## Maximum shift of a host atom, density of states near the Fermi level and defect formation energy in nitrogen interstitials, calculated values

Each row gives one of 9 nitrogen interstitials, with the maximum shift of a host atom, density of states near the Fermi level and defect formation energy calculated with r2SCAN in the unnamed code.

| crystal | crystal structure | defect | max. shift of a host atom (Å) | DOS within 0.4 eV of the Fermi level (states/eV per atom) | defect formation energy (eV) |
|---|---|---|---|---|---|
| ScAl3 | Cu3Au type | N interstitial, cell of 33 atoms | 0.122 | 0.328 | −0.596 |
| Zr3CN | R3c | N interstitial, cell of 31 atoms | 0.138 | 0.480 | −3.813 |
| Ta2NbC3 | P-3m1 | N interstitial, cell of 25 atoms | 0.198 | 0.299 | 4.013 |
| Sc4Ir7Si6 | Im-3m | N interstitial, cell of 35 atoms | 0.263 | 0.361 | 0.826 |
| Pt8Si5Ge3 | Pm | N interstitial, cell of 33 atoms | 0.360 | 0.242 | 2.055 |
| MgHf2IN3 | P4/mmm | N interstitial, cell of 29 atoms | 0.457 | 0.122 | 1.883 |
| RuWN2 | P3m1 | N interstitial, cell of 33 atoms | 0.528 | 0.415 | 5.135 |
| NiB | Cmcm | N interstitial, cell of 25 atoms | 0.561 | 0.330 | 4.387 |
| NbN | WC type | N interstitial, cell of 55 atoms | 0.632 | 0.124 | 6.841 |

Where the maximum shift of a host atom is larger, the defect formation energy is usually higher as well. One exception is the N interstitial in MgHf2IN3. It has a larger maximum shift of a host atom than the N interstitial in Ta2NbC3, 0.457 Å against 0.198 Å, but a lower defect formation energy, 1.883 eV against 4.013 eV. Of the crystals listed, the N interstitial in NbN has the highest defect formation energy, at 6.841 eV, and the N interstitial in Zr3CN the lowest, at −3.813 eV.